**Change in volume per atom, distance to the site's neighbours and substitution energy in a set of point defects in crystals that contain silver**

This table covers 8 point defects in crystals that contain silver. For each crystal it gives the change in volume per atom, distance to the site's neighbours and substitution energy. The values come from calculations with PBEsol, run in VASP 6.6.1.

| crystal | crystal structure | defect | change in volume (%) | mean distance to neighbours (Å) | substitution energy (eV) |
|---|---|---|---|---|---|
| Ag3Sn | Pmmn | Pd-doped, cell of 32 atoms | −0.712 | 2.920 | −0.71 |
| Al2CuAg | P4mm | Li-doped, cell of 32 atoms | −0.642 | 2.770 | −0.47 |
| LiAl2AgPd4 | R-3m | Ni-doped, cell of 32 atoms | −1.502 | 2.771 | −0.14 |
| NaAgCl2 | P3m1 | Zn-doped, cell of 36 atoms | 0.336 | 2.743 | 0.58 |
| SrAgAs | P6_3/mmc | Pb-doped, cell of 24 atoms | 3.405 | 2.825 | 1.55 |
| Al2CuAgTe4 | I-4 | Bi-doped, cell of 32 atoms | 0.454 | 2.703 | 1.56 |
| Al4Ag3 | I4/mmm | B-doped, cell of 35 atoms | 0.413 | 2.960 | 2.01 |
| AlAgS2 | I-42d | Hg-doped, cell of 32 atoms | 1.825 | 2.507 | 3.39 |

The change in volume per atom ranges from −1.502 % for Ni-doped LiAl2AgPd4 to 3.405 % for Pb-doped SrAgAs. As a rule, a higher substitution energy goes with a larger change in volume per atom in this table. Compare B-doped Al4Ag3 with Pb-doped SrAgAs. The substitution energy is higher for B-doped Al4Ag3 (2.01 eV against 1.55 eV). The change in volume per atom is smaller for B-doped Al4Ag3 (0.413 % against 3.405 %). This runs against the tendency. In substitution energy, Pb-doped SrAgAs and Bi-doped Al2CuAgTe4 hardly differ (1.55 eV and 1.56 eV). In change in volume per atom they differ clearly (3.405 % and 0.454 %).

The defect energies are for neutral defects. The atoms involved are exchanged with the pure elements.